## Table of calculated density of states near the Fermi level, shear modulus and bulk modulus for crystals of space group P4/mmm that contain gold

Listed below are 8 crystals of space group P4/mmm that contain gold together with their density of states near the Fermi level, shear modulus and bulk modulus. Each value is the result of a PBE calculation performed in VASP 6.6.1.

| crystal | DOS within 0.2 eV of the Fermi level (states/eV per atom) | shear modulus (GPa) | bulk modulus (GPa) |
|---|---|---|---|
| CsNaAu2 | 0.08 | 9.35 | 17 |
| KNaAu2 | 0.14 | 9.79 | 20 |
| In3Au | 0.42 | 5.56 | 38 |
| LaAu3 | 0.44 | 12.41 | 79 |
| AuPt | 0.81 | 32.84 | 189 |
| La2ZnAu | 0.94 | 21.15 | 54 |
| NiAu2Pd | 1.16 | 26.40 | 156 |
| CoAu | 1.20 | 52.75 | 158 |

At the two ends of the range in density of states near the Fermi level are CsNaAu2, with 0.08 states/eV per atom, and CoAu, with 1.20 states/eV per atom. A higher density of states near the Fermi level mostly goes together with a higher shear modulus in this table. Not every pair follows the trend, however. In3Au has a higher density of states near the Fermi level than CsNaAu2, with 0.42 states/eV per atom compared with 0.08 states/eV per atom, but its shear modulus of 5.56 GPa is lower than the 9.35 GPa of CsNaAu2.